The bulk modulus, Young's modulus, transverse speed of sound and maximum zone-centre phonon frequency without LO shift in the following table were computed in UPET with PET-OMat-S, for 14 crystals that contain cobalt.

<table>
<tr><th>crystal</th><th>structure</th><th>bulk modulus (GPa)</th><th>Young's modulus (GPa)</th><th>transverse speed of sound (km/s)</th><th>max. phonon at Γ, no LO shift (cm⁻¹)</th></tr>
<tr><td>Nb3CoNi4Si4</td><td>Pm</td><td>195.48</td><td>222.9</td><td>3.4</td><td>439.00</td></tr>
<tr><td>Al6Co2Ni3Cu</td><td>Cm</td><td>154.89</td><td>174.0</td><td>3.3</td><td>360.95</td></tr>
<tr><td>CoNi2RuSi8</td><td>P4/mmm</td><td>158.72</td><td>132.1</td><td>3.1</td><td>408.61</td></tr>
<tr><td>TiAlCoCu</td><td>P4mm</td><td>137.16</td><td>152.3</td><td>3.0</td><td>309.43</td></tr>
<tr><td>Co3IrSi3Ge</td><td>R3</td><td>201.18</td><td>220.9</td><td>3.0</td><td>392.96</td></tr>
<tr><td>Mn4Co3Pd</td><td>P4/mmm</td><td>194.38</td><td>200.3</td><td>3.0</td><td>294.70</td></tr>
<tr><td>Co3PtSi2Ge2</td><td>Pm</td><td>166.53</td><td>191.3</td><td>2.9</td><td>397.03</td></tr>
<tr><td>FeCo2Ni</td><td>Pmmm</td><td>173.53</td><td>187.6</td><td>2.9</td><td>264.91</td></tr>
<tr><td>Sc2V2CoCu</td><td>P4/mmm</td><td>104.79</td><td>108.9</td><td>2.7</td><td>238.59</td></tr>
<tr><td>MnFeCoPd</td><td>Pmmm</td><td>160.47</td><td>157.1</td><td>2.6</td><td>267.05</td></tr>
<tr><td>VCoSi2</td><td>P4/mmm</td><td>181.37</td><td>104.4</td><td>2.5</td><td>397.26</td></tr>
<tr><td>TiCoRuMo</td><td>Pmmm</td><td>199.46</td><td>118.1</td><td>2.2</td><td>286.12</td></tr>
<tr><td>Ta2CoCu</td><td>P4/mmm</td><td>189.00</td><td>112.4</td><td>1.7</td><td>214.60</td></tr>
<tr><td>Co2CuAg3Sn2</td><td>Amm2</td><td>89.27</td><td>57.3</td><td>1.5</td><td>190.43</td></tr>
</table>

On the whole, the transverse speed of sound tends to be higher where the maximum zone-centre phonon frequency without LO shift is higher. VCoSi2 and Mn4Co3Pd go against this. The maximum zone-centre phonon frequency without LO shift of VCoSi2 is higher (397.26 cm⁻¹ against 294.70 cm⁻¹), but its transverse speed of sound is lower than that of Mn4Co3Pd (2.5 km/s against 3.0 km/s). For the 5 crystals that contain silicon, the average maximum zone-centre phonon frequency without LO shift is 406.97 cm⁻¹. For all the others it is 269.64 cm⁻¹. Nb3CoNi4Si4 has the highest maximum zone-centre phonon frequency without LO shift in the table, 439.00 cm⁻¹, and Co2CuAg3Sn2 the lowest, 190.43 cm⁻¹.